Calculated minimum direct gaps are given for 12 crystals that contain oxygen. The calculations were done with GLLB-SC in GPAW 26.7.0. A separate method, PBE, was used earlier to relax the structures. The mean atomic mass is not a result of the calculations. It follows from the formula.

```
crystal	structure	mean atomic mass (u)	minimum direct gap (eV)
ScInCu2O4	P-31m	43.86	2.726
TaNO	P2_1/c	70.32	3.716
Ba2TaBiO6	Pmm2	76.06	3.823
NaNbO3	R3c	32.78	5.134
LiNbO3	R3m	29.57	5.905
Ti3GeO8	C2	28.69	5.921
YGaH2O4	Pm	28.08	5.939
KScHf2O6	Amm2	53.70	6.797
KTaO3	Cmcm	53.61	6.848
YTaO4	P2/c	55.64	6.978
HfO2	Pca2_1	70.16	7.702
ZrSi3O8	P3	25.29	8.897
```

For these crystals, the mean atomic mass cannot be told from the minimum direct gap. No clear relation is found. The minimum direct gap ranges from 2.726 eV for ScInCu2O4 to 8.897 eV for ZrSi3O8.